Listed here are 9 crystals that contain silver together with their band gap and minimum optical phonon frequency, which were obtained from r2SCAN+D4 calculations in the unnamed code.

| crystal | band gap (eV) | min. optical phonon at Γ (cm⁻¹) |
|---|---|---|
| InAg3 (Cu3Au type) | 0.00 | 93.60 |
| Na2InAgO2 (I4mm) | 0.00 | 31.87 |
| AgBiSbI (R3m) | 0.29 | 36.23 |
| AgBiPI (R3m) | 0.32 | 45.16 |
| InAgSe2 (I-42d) | 0.41 | 21.47 |
| Na2TlAgO2 (I4mm) | 0.81 | 43.82 |
| AlAgS2 (P6_3/mmc) | 2.07 | 13.01 |
| KNa2AgO2 (I4mm) | 2.22 | 89.32 |
| AlAgSiS4 (I-4) | 3.35 | 65.53 |

The 3 crystals that contain indium have a mean band gap of 0.14 eV, compared with 1.51 eV for the rest. Comparing the band gap with the minimum optical phonon frequency across the table reveals no systematic trend.